The following table summarises the band gap, maximum zone-centre phonon frequency without LO shift and mean nearest-neighbour distance obtained so far for 13 crystals that contain tantalum. Every value comes from a calculation with r2SCAN+D3(BJ)-ATM, run in the unnamed plane-wave code.

```
crystal	band gap (eV)	max. phonon at Γ, no LO shift (cm⁻¹)	mean nearest-neighbour distance (Å)
YTaSi2O8 (I-4m2)	3.9	1076.20	1.7128
LiTaO3 (R3c)	4.4	921.07	1.9326
K2TaNbO6 (Fm-3m)	2.3	918.57	2.1575
K3TaO8 (I-42m)	4.0	905.30	1.8328
Sr2TaAlO6 (Fm-3m)	4.2	875.53	2.0829
Ba2TaAlO6 (Fm-3m)	4.1	788.69	2.1434
TaNbN2 (P-6m2)	0.0	673.93	2.2022
KTaO3 (cubic perovskite)	2.6	536.95	2.1568
LiTaS3 (R3c)	1.1	468.23	2.3624
Ta2S5 (C2/c)	0.6	464.14	2.3049
TaMoS4 (P-6m2)	0.0	454.49	2.4351
CsTaO3 (cubic perovskite)	2.3	433.08	2.2216
TaPBr8 (P2/m)	0.4	259.23	2.4819
```

- The maximum zone-centre phonon frequency without LO shift ranges from 259.23 cm⁻¹ for TaPBr8 up to 1076.20 cm⁻¹ for YTaSi2O8.
- The table suggests that a larger mean nearest-neighbour distance goes, more often than not, with a lower maximum zone-centre phonon frequency without LO shift.
- Against this trend, K2TaNbO6 combines a larger mean nearest-neighbour distance than Sr2TaAlO6 (2.1575 Å versus 2.0829 Å) with a maximum zone-centre phonon frequency without LO shift that is higher (918.57 cm⁻¹ versus 875.53 cm⁻¹).